Values of distance to the site's neighbours and change in volume per atom were calculated for 8 sulfur-doped crystals using PBEsol in VASP and are tabulated here.

```
crystal   crystal structure                     defect  mean distance to neighbours (Å)  change in volume (%)
CsLaAsCl                R3m  S-doped, cell of 28 atoms                             2.91                  −0.6
NaInSe2                R-3m  S-doped, cell of 28 atoms                             2.81                  −0.9
ZnSnN2                  R3m  S-doped, cell of 28 atoms                             2.44                   4.8
HfTiCN                  R3m  S-doped, cell of 28 atoms                             2.41                   3.1
Al6P5N                 P31m  S-doped, cell of 36 atoms                             2.39                  −0.1
TiMoN2                P-6m2  S-doped, cell of 36 atoms                             2.29                   3.0
B2SbAs                  R3m  S-doped, cell of 64 atoms                             2.09                  −0.3
B3AsP2                 Imm2  S-doped, cell of 30 atoms                             1.99                  −1.2
```

The distance to the site's neighbours and the change in volume per atom show no clear relation in this table. Despite a similar distance to the site's neighbours of 2.41 Å for S-doped HfTiCN and 2.39 Å for S-doped Al6P5N, the two differ in change in volume per atom: 3.1 % against −0.1 %. S-doped ZnSnN2 shows the largest change in volume per atom in the table (4.8 %). The smallest change in volume per atom belongs to S-doped B3AsP2 (−1.2 %). Splitting the table, the 4 crystals that contain nitrogen give a mean change in volume per atom of 2.7 % and the others a mean of −0.8 %.